The lattice parameter b, lattice parameter c and phonon-limited resistivity at 300 K of 11 crystals of space group P2/m in this table come from PBEsol calculations in the unnamed code.

| crystal | b (Å) | c (Å) | resistivity from phonons at 300 K (μΩ cm) |
|---|---|---|---|
| Al5Ag | 2.894 | 7.08 | 6.4 |
| Al5Co | 2.815 | 6.50 | 11.6 |
| HfNbMo2N4 | 2.920 | 5.74 | 28.7 |
| TaNbMo2 | 4.455 | 5.30 | 5.5 |
| TiTaMo2 | 4.363 | 5.27 | 17.9 |
| NbWMo2 | 4.462 | 5.27 | 4.3 |
| TaWMo2 | 4.455 | 5.26 | 4.0 |
| TiNbMo2 | 4.380 | 5.25 | 17.9 |
| NbMo3 | 4.471 | 5.24 | 4.6 |
| WMo3 | 4.434 | 5.20 | 5.4 |
| TiMo3 | 4.391 | 5.14 | 10.2 |

Crystals with a higher phonon-limited resistivity at 300 K mostly have a smaller lattice parameter b. TiNbMo2 does not fit this trend. Its phonon-limited resistivity at 300 K is higher than that of Al5Ag (17.9 μΩ cm against 6.4 μΩ cm), yet its lattice parameter b is larger (4.380 Å against 2.894 Å). Phonon-limited resistivity at 300 K ranges from 4.0 μΩ cm for TaWMo2 to 28.7 μΩ cm for HfNbMo2N4. Split by whether they contain tungsten, the crystals give mean phonon-limited resistivity at 300 K values of 4.6 μΩ cm (3 crystals) and 12.8 μΩ cm (the rest).